### Results for crystals of space group Cm that contain oxygen: maximum zone-centre phonon frequency without LO shift and transverse speed of sound

Below are 16 crystals of space group Cm that contain oxygen, each with its maximum zone-centre phonon frequency without LO shift and transverse speed of sound as calculated with PBEsol in the unnamed plane-wave code.

```
crystal       max. phonon at Γ, no LO shift (cm⁻¹)  transverse speed of sound (km/s)
Sc2SiSnO7                                     1048                             3.489
TaAl2SbO8                                      945                             3.706
NbAl2SbO8                                      927                             4.032
Sc2TiSnO7                                      925                             3.261
WSnO5                                          914                             2.970
NbGa2SbO8                                      907                             3.317
NbIn2SbO8                                      885                             2.533
ZrHfGe2O8                                      874                             3.145
CdCu2SiSeO3                                    870                             2.184
Sc2NbSbO8                                      854                             3.429
ScAlO3                                         784                             3.863
ScAl2InO6                                      782                             2.946
In4Te5O                                        638                             1.388
Mg2Zn3CdO6                                     577                             2.686
CaMg2ZnCd2O6                                   576                             2.417
MgZnCdO3                                       532                             2.419
```

A higher transverse speed of sound tends to go with a higher maximum zone-centre phonon frequency without LO shift in this table. Counter to this tendency, the maximum zone-centre phonon frequency without LO shift of ScAlO3 (784 cm⁻¹) is lower than that of WSnO5 (914 cm⁻¹), even though the transverse speed of sound of ScAlO3 is higher (3.863 km/s vs 2.970 km/s). A further exception is Mg2Zn3CdO6. Compared with CdCu2SiSeO3, it shows a higher transverse speed of sound (2.686 km/s versus 2.184 km/s) but a maximum zone-centre phonon frequency without LO shift that is lower (577 cm⁻¹ versus 870 cm⁻¹). Among the 3 crystals that contain magnesium, the mean maximum zone-centre phonon frequency without LO shift is 562 cm⁻¹, against 873 cm⁻¹ for all other entries. The highest maximum zone-centre phonon frequency without LO shift belongs to Sc2SiSnO7 (1048 cm⁻¹), the lowest to MgZnCdO3 (532 cm⁻¹). Replacing one element by the next heavier one in its group lowers the maximum zone-centre phonon frequency without LO shift at each step: NbAl2SbO8 927 cm⁻¹, NbGa2SbO8 907 cm⁻¹, NbIn2SbO8 885 cm⁻¹.